**Calculated lattice parameter a and lattice parameter b of crystals of space group P2/m that contain tellurium**

The following table contains lattice parameter a and lattice parameter b for 10 crystals of space group P2/m that contain tellurium. The values were calculated with SIESTA at the vdW-DF-cx level.

| crystal | a (Å) | b (Å) |
|---|---|---|
| BiSbTe3 | 7.538 | 4.34 |
| VCrTe4 | 6.294 | 3.73 |
| HfTeSe | 6.482 | 3.80 |
| HfPtTe4 | 6.356 | 4.00 |
| TiPtTe2S2 | 5.906 | 3.51 |
| TaPtTe2S2 | 5.832 | 3.40 |
| ZrTiSn2Te8 | 6.463 | 3.92 |
| CaY2Te4 | 7.438 | 4.35 |
| ZrTaTe4 | 6.596 | 3.80 |
| NbPtTe2S2 | 5.729 | 3.39 |

The largest lattice parameter a in the table is found for BiSbTe3 (7.538 Å), the smallest for NbPtTe2S2 (5.729 Å). Crystals with a larger lattice parameter b tend to have a larger lattice parameter a as well. This tendency is not followed by HfPtTe4 and ZrTaTe4. Although HfPtTe4 has the larger lattice parameter b (4.00 Å against 3.80 Å), its lattice parameter a is smaller (6.356 Å against 6.596 Å).